Calculated electron affinity and ionisation energy for films that contain oxygen

All 9 films that contain oxygen in the table were run through CP2K with PBEsol to obtain their electron affinity and ionisation energy. No relaxation was part of these runs. The structures had already been relaxed with r2SCAN.

```
crystal	crystal structure	film	electron affinity (eV)	ionisation energy (eV)
NbVO5(010)	Cm	7.4 Å	5.20	7.17
HfMoN2O2(110)	C2/m	7.5 Å	5.07	6.92
In2O3(100)	C2/m	11.6 Å	5.80	6.47
LiGaPb2O6(10-10)	P-31m	4.7 Å	5.64	5.68
MgZnO2(11-20)	R3m	6.5 Å	3.72	5.58
Ag2O(111)	Pn-3m	8.1 Å	4.72	5.21
Hf2N2O(100)	C2/m	17.7 Å	2.93	4.87
Na3In2CoO6(010)	C2/m	14.1 Å	3.21	3.74
Sr2PdO3(010)	Immm	8.0 Å	3.25	3.28
```

The largest electron affinity in the table belongs to In2O3(100) (5.80 eV), the smallest electron affinity to Hf2N2O(100) (2.93 eV). Set side by side, ionisation energy and electron affinity mostly move in the same direction, a higher ionisation energy going with a larger electron affinity. Not every pair follows the tendency. The ionisation energy of NbVO5(010) is higher than that of In2O3(100) (7.17 eV versus 6.47 eV), while its electron affinity of 5.20 eV is smaller than the 5.80 eV of In2O3(100).